The table below lists maximum shift of a host atom and defect formation energy for 11 point defects in crystals that contain rubidium, calculated with PBEsol in the unnamed plane-wave code.

| crystal | crystal structure | defect | max. shift of a host atom (Å) | defect formation energy (eV) |
|---|---|---|---|---|
| Rb2WCl6 | Fm-3m | W interstitial, cell of 37 atoms | 1.08 | 3.94 |
| RbSn2AsBr2 | P-6m2 | Sn vacancy, cell of 23 atoms | 0.93 | 0.22 |
| Rb2SbCl6 | Fm-3m | Cl vacancy, cell of 35 atoms | 0.31 | 0.97 |
| RbGaSbH | P3m1 | Ne interstitial, cell of 37 atoms | 0.19 | 0.69 |
| Rb2IBrO6 | R3m | I interstitial, cell of 31 atoms | 1.28 | 1.75 |
| RbKAl2F8 | Cmmm | F vacancy (site 1 of 3), cell of 23 atoms | 0.11 | 6.60 |
| RbAsF6 | R-3 | O interstitial, cell of 25 atoms | 0.91 | 2.27 |
| RbCd4As3 | R-3m | Cd-on-As antisite (8-fold site), cell of 32 atoms | 0.07 | 0.78 |
| Cs3Rb3IBr2Cl3 | Cmm2 | Cs vacancy (next to 2 Br, 4 Cl, 4 Cs, 2 I and 2 Rb), cell of 35 atoms | 0.56 | 3.98 |
| RbLaS2 | R-3m | S vacancy, cell of 27 atoms | 0.13 | 4.78 |
| Cs3RbI2Br2 | R-3m | I vacancy, cell of 31 atoms | 0.04 | 3.66 |

Knowing maximum shift of a host atom gives no clear indication of defect formation energy for these crystals. Of all entries, the F vacancy in RbKAl2F8 shows the highest defect formation energy and the Sn vacancy in RbSn2AsBr2 the lowest: 6.60 eV against 0.22 eV.